# Calculated density and mean nearest-neighbour distance for crystals that contain oxygen

The table below lists the density and mean nearest-neighbour distance of 7 crystals that contain oxygen, calculated with PET-OMat-S in UPET. The mean atomic mass is not a result of the calculations. It follows directly from the chemical formula.

| crystal | density (g/cm³) | mean atomic mass (u) | mean nearest-neighbour distance (Å) |
|---|---|---|---|
| FePb2BiO6 (P4/mmm) | 9.017 | 77.5 | 2.1829 |
| ZrHf2TiO8 (I-4) | 7.754 | 52.0 | 1.9828 |
| GaInO3 (R32) | 6.632 | 46.5 | 2.0576 |
| Mg2CdCu3O6 (P3m1) | 6.035 | 37.3 | 2.1488 |
| CaCdFe4O8 (R3m) | 4.827 | 36.0 | 2.0192 |
| BeO (zinc blende) | 2.940 | 12.5 | 1.6616 |
| CaSc2Si2O8 (P-3c1) | 2.693 | 24.2 | 1.7482 |

There is a general tendency for the mean atomic mass to rise with the density: a higher density mostly goes with a higher mean atomic mass. The trend does not hold everywhere. Compare BeO and CaSc2Si2O8, with a density of 2.940 g/cm³ and 2.693 g/cm³ respectively. Although BeO has the higher density, its mean atomic mass of 12.5 u is lower than the 24.2 u found for CaSc2Si2O8. The heavier atoms of CaSc2Si2O8 would on their own raise its density, but they take up more room than those of BeO, at 14.901 Å³ per atom compared with 7.063 Å³. As density is mean atomic mass over volume per atom, the larger volume decides the outcome.